Properties of crystals that contain caesium: density and band gap

The table below lists the density and band gap of 7 crystals that contain caesium, calculated with PBEsol in VASP.

| crystal | density (g/cm³) | band gap (eV) |
|---|---|---|
| CsRe2BiO8 (P-3m1) | 5.4 | 0.00 |
| Cs3AlO3 (P2_1/c) | 4.9 | 2.53 |
| CsAg2ICl2 (P2_1/m) | 4.8 | 2.19 |
| Cs2ScAsSe (P-6m2) | 4.0 | 0.00 |
| CsCaBr3 (cubic perovskite) | 3.8 | 4.39 |
| Cs4H4Se3SO16 (P1) | 3.7 | 3.72 |
| Cs2Ba2BrCl5 (Cmmm) | 3.1 | 4.46 |

At 5.4 g/cm³, CsRe2BiO8 has the highest density in the table, and Cs2Ba2BrCl5, at 3.1 g/cm³, has the lowest. A higher density tends to go with a smaller band gap, although the relation is not strict. Against this tendency, the band gap of Cs3AlO3 is larger than that of Cs2ScAsSe, 2.53 eV as opposed to 0.00 eV, even though Cs3AlO3 has the higher density of the two (4.9 g/cm³ as opposed to 4.0 g/cm³).

Whether every one of these crystals can actually be made is not settled by such calculations. Some are known only on paper.